The table lists the outward shift of the neighbours, maximum shift of a host atom and density of states near the Fermi level of 11 rhodium vacancies. All values were calculated with r2SCAN in the unnamed code.

```
crystal,crystal structure,defect,mean outward shift of neighbours (Å),max. shift of a host atom (Å),DOS within 0.4 eV of the Fermi level (states/eV per atom)
LiRh2Si2,P4/mbm,"Rh vacancy, cell of 29 atoms",-0.02,0.1,0.3
LaLuRh6B4,P6/mmm,"Rh vacancy, cell of 35 atoms",0.01,0.1,0.4
ThAlRh,P-62m,"Rh vacancy (next to 6 Al and 3 Th), cell of 26 atoms",0.00,0.1,0.7
CaRh2,cubic Laves,"Rh vacancy, cell of 23 atoms",0.04,0.1,0.8
HfRh3,Cu3Au type,"Rh vacancy, cell of 31 atoms",-0.01,0.0,0.9
RhRu3,P-6m2,"Rh vacancy, cell of 35 atoms",-0.03,0.0,0.9
RhMo,R-3m,"Rh vacancy, −1% biaxial strain in the (0001) plane, cell of 31 atoms",-0.02,0.0,1.0
Zr2Rh,I4/mcm,"Rh vacancy, cell of 23 atoms",-0.02,0.0,1.2
Rh,P6_3/mmc,"Rh vacancy (site 2 of 2), cell of 35 atoms",-0.04,0.1,1.5
Pt5Rh3,I4/mmm,"Rh vacancy (next to 10 Pt and 2 Rh), −0.5% biaxial strain in the (001) plane, cell of 31 atoms",-0.04,0.1,1.5
PtRh,R-3m,"Rh vacancy, cell of 31 atoms",-0.03,0.1,1.5
```

Look at the density of states near the Fermi level and the outward shift of the neighbours side by side. Where the density of states near the Fermi level is higher, the outward shift of the neighbours is mostly smaller. Compare the Rh vacancy in CaRh2 with the Rh vacancy in LiRh2Si2. The density of states near the Fermi level of the Rh vacancy in CaRh2 is higher, 0.8 states/eV per atom against 0.3 states/eV per atom. But the outward shift of the neighbours of the Rh vacancy in CaRh2 is larger, 0.04 Å against −0.02 Å.